## Calculated density, formation energy, longitudinal speed of sound and volume per atom of crystals that contain nickel

This entry collects 15 crystals that contain nickel. For each one, the density, formation energy, longitudinal speed of sound and volume per atom were calculated with MACE-MPA-0, and the runs were done in MACE.

| crystal | density (g/cm³) | formation energy (eV/atom) | longitudinal speed of sound (km/s) | volume per atom (Å³) |
|---|---|---|---|---|
| CrCo2NiB4 (Pm) | 7.057 | −0.31 | 7.81 | 7.99 |
| FeCoNi6 (Pmm2) | 8.776 | −0.04 | 6.21 | 11.04 |
| V3CoNi3Si (Pm) | 7.437 | −0.26 | 5.80 | 11.61 |
| Al3CoNiIr (P3m1) | 8.567 | −0.72 | 5.89 | 12.62 |
| Al4Ni3Pt (Cmmm) | 7.843 | −0.72 | 5.63 | 12.68 |
| CoNiPd2Si4 (Pm) | 6.902 | −0.51 | 6.02 | 13.32 |
| NiRh2Ru (P3m1) | 11.396 | 0.07 | 6.07 | 13.32 |
| CoNiPd2 (P3m1) | 10.228 | 0.06 | 4.90 | 13.41 |
| Al2Ni2Cu3Pt3 (Pm) | 11.651 | −0.26 | 4.58 | 13.50 |
| CoNiRuSi6 (I4mm) | 5.170 | −0.40 | 6.60 | 13.82 |
| Ni2Pt3Ru5 (P2/m) | 14.426 | 0.12 | 5.57 | 13.91 |
| VNiAs2 (Pmn2_1) | 7.212 | −0.36 | 5.13 | 14.94 |
| Ni6Sn2BiSb (Pmm2) | 9.362 | −0.10 | 4.32 | 16.32 |
| NiCuSn2 (P3m1) | 8.101 | −0.14 | 4.05 | 18.43 |
| Ni2CuTe4 (spinel) | 7.173 | −0.19 | 3.61 | 22.86 |

The longitudinal speed of sound spans a range from 3.61 km/s for Ni2CuTe4 up to 7.81 km/s for CrCo2NiB4, which mark the lowest and highest values in the set. There is a general tendency for a higher longitudinal speed of sound to go with a smaller volume per atom. Do not expect it to hold for every pair.

CoNiRuSi6 runs against this trend. Its longitudinal speed of sound is higher than that of V3CoNi3Si (6.60 km/s against 5.80 km/s), yet its volume per atom is larger (13.82 Å³ against 11.61 Å³). If you separate out the 3 crystals that contain copper, their mean longitudinal speed of sound comes to 4.08 km/s. The remaining crystals have a mean of 5.83 km/s.